For 12 crystals of three elements, the effective electron masses listed here come from calculations with LDA+U, carried out in SIESTA 5.4.2. The crystal structures used here had previously been brought to equilibrium with r2SCAN. Unlike the other columns, the mean atomic mass needs no calculation of this kind, since it comes straight from the formula.

| crystal | structure | electron mass (mₑ) | mean atomic mass (u) |
|---|---|---|---|
| HfGe3O8 | C2/m | 0.289 | 43.7 |
| BaSnO3 | I4/m | 0.349 | 60.8 |
| MgSnO3 | P4mm | 0.201 | 38.2 |
| MgSn2O5 | Cmcm | 0.264 | 42.7 |
| MgZrO3 | P4mm | 0.439 | 32.7 |
| TiSiO4 | F-43m | 4.553 | 23.3 |
| SnPbO3 | cubic perovskite | 0.222 | 74.8 |
| TiGe3O8 | C2/m | 1.169 | 32.8 |
| SnSiO4 | I-4 | 0.858 | 35.1 |
| MgHfO3 | P4mm | 0.402 | 50.2 |
| NiCO3 | R-3c | 2.496 | 23.7 |
| MgTiO3 | P4mm | 0.538 | 24.0 |

Broadly speaking, a larger effective electron mass goes hand in hand with a lower mean atomic mass in this table. Not every crystal follows suit. Although BaSnO3 exceeds MgSnO3 in effective electron mass, with 0.349 mₑ against 0.201 mₑ, its mean atomic mass of 60.8 u is higher than that of MgSnO3, which is 38.2 u. MgSnO3 has the smallest effective electron mass in the table (0.201 mₑ), and TiSiO4 the largest (4.553 mₑ).